### Volume per atom, effective hole mass and effective electron mass across crystals of three elements

Here we have 10 crystals of three elements, and for each one the volume per atom, effective hole mass and effective electron mass were calculated with vdW-DF, using SIESTA.

```
crystal         structure  volume per atom (Å³)  hole mass (mₑ)  electron mass (mₑ)
LaAuSe2              Pnnm                  30.4           0.736               0.523
NaReO4           I4_1/amd                  17.5           3.008               3.140
Ge2N2O             Cmc2_1                  14.5           1.512               0.333
Hf2CN4              P-3m1                  12.8           1.326               0.992
CaTiO3   cubic perovskite                  12.0           1.216               0.589
Ti2CN4              P-3m1                  11.0           1.485               1.197
ScBN2                Pmma                  10.6           0.736               0.373
Al3InO6                R3                  10.0           2.496               0.350
ScAlO3   cubic perovskite                  10.0           0.674               0.673
TiSiO4               Cmmm                   9.6           1.929               0.857
```

In this table the volume per atom and the effective electron mass don't show any clear relation to each other. LaAuSe2 comes out with the largest volume per atom in the table, 30.4 Å³, while TiSiO4 has the smallest, 9.6 Å³.